**Computed Fermi velocity and density of states near the Fermi level for crystals that contain oxygen**

The table lists the Fermi velocity and density of states near the Fermi level of 9 crystals that contain oxygen, as calculated with r2SCAN in VASP. Before these calculations, the structures were relaxed with PBEsol. Values of mean atomic mass are taken from the formula and were not calculated.

| crystal | mean Fermi velocity (×10⁵ m/s) | DOS within 0.2 eV of the Fermi level (states/eV per atom) | mean atomic mass (u) |
|---|---|---|---|
| CaPtO2 (R-3m) | 1.8 | 1.56 | 66.79 |
| Co2TeO (P3m1) | 2.9 | 0.35 | 65.37 |
| NaWO2 (R-3m) | 7.4 | 0.21 | 59.71 |
| GaAgSO (P3m1) | 2.7 | 0.36 | 56.41 |
| Zr2NO (R-3m) | 7.4 | 0.37 | 53.11 |
| CdFeO2 (P4/mmm) | 3.8 | 0.35 | 50.06 |
| CuAsO2 (P4mm) | 6.1 | 0.26 | 42.62 |
| FeNiO2 (P4/mmm) | 1.5 | 0.62 | 36.63 |
| CaCuO2 (P4/mmm) | 6.9 | 0.17 | 33.91 |

The density of states near the Fermi level ranges from 0.17 states/eV per atom for CaCuO2 to 1.56 states/eV per atom for CaPtO2. In general, the density of states near the Fermi level is lower where the Fermi velocity is higher. One exception is given by Zr2NO and Co2TeO, with values of Fermi velocity of 7.4 ×10⁵ m/s and 2.9 ×10⁵ m/s and values of density of states near the Fermi level of 0.37 states/eV per atom and 0.35 states/eV per atom. Here the crystal with the higher Fermi velocity, Zr2NO, has the higher density of states near the Fermi level.